# Maximum atomic spin moment and maximum gap near the Fermi level for a set of phosphorus-doped crystals

This table contains the maximum atomic spin moment and maximum gap near the Fermi level of 6 phosphorus-doped crystals. All values were obtained from calculations with PBE in SIESTA 5.4.2. The calculations were performed on crystal structures that had first been relaxed with PBEsol.

```json
[
  {"crystal": "MgTiO3", "crystal structure": "C2/m", "defect": "P-doped, cell of 30 atoms", "max. spin moment of an atom (μB)": 0.35, "max. gap near the Fermi level (eV)": 1.53},
  {"crystal": "NaAlH2CO5", "crystal structure": "Imma", "defect": "P-doped, cell of 40 atoms", "max. spin moment of an atom (μB)": 0.69, "max. gap near the Fermi level (eV)": 2.44},
  {"crystal": "NbSi2BiO8", "crystal structure": "I-4m2", "defect": "P-doped, cell of 36 atoms", "max. spin moment of an atom (μB)": 0.47, "max. gap near the Fermi level (eV)": 0.44},
  {"crystal": "LaSc2RuO6", "crystal structure": "R3", "defect": "P-doped, cell of 40 atoms", "max. spin moment of an atom (μB)": 0.91, "max. gap near the Fermi level (eV)": 0.88},
  {"crystal": "MgS", "crystal structure": "P6_3mc", "defect": "P-doped, cell of 48 atoms", "max. spin moment of an atom (μB)": 0.59, "max. gap near the Fermi level (eV)": 2.63},
  {"crystal": "Mg3GaInO6", "crystal structure": "R3m", "defect": "P-doped, cell of 33 atoms", "max. spin moment of an atom (μB)": 0.63, "max. gap near the Fermi level (eV)": 1.28}
]
```

Among these crystals, the maximum gap near the Fermi level is largest for P-doped MgS (2.63 eV) and smallest for P-doped NbSi2BiO8 (0.44 eV). Within this table, the maximum gap near the Fermi level and the maximum atomic spin moment show no clear relation to each other.